None of the numbers below were measured. The mean nearest-neighbour distance and formation energy of these 9 crystals of space group R3m that contain nitrogen were calculated with PET-OMAD-S in UPET.

| crystal | mean nearest-neighbour distance (Å) | formation energy (eV/atom) |
|---|---|---|
| CdSiN2 | 1.83 | -0.2409 |
| HfTiN2 | 2.01 | -1.5637 |
| Ti3VC2N2 | 2.09 | -1.3257 |
| Y2Sc2GaN5 | 2.27 | -1.5575 |
| Si2GeN4 | 1.85 | -0.8284 |
| Hf2NbN2 | 2.22 | -1.4898 |
| B2AsN | 1.71 | 0.0375 |
| CaZrPN | 2.44 | -1.3773 |
| ZrTiCN | 2.19 | -1.4526 |

Crystals with a higher formation energy tend to have a smaller mean nearest-neighbour distance, though not in every case. CaZrPN and HfTiN2 go against this trend. CaZrPN has the higher formation energy (-1.3773 eV/atom against -1.5637 eV/atom), yet its mean nearest-neighbour distance is larger, at 2.44 Å against 2.01 Å. Split the table in two. The 3 crystals that contain titanium average -1.4473 eV/atom in formation energy, the others -0.9094 eV/atom. Not all of these crystals are necessarily real. Calculations of this kind do not show which ones can be made, and a few exist only on paper.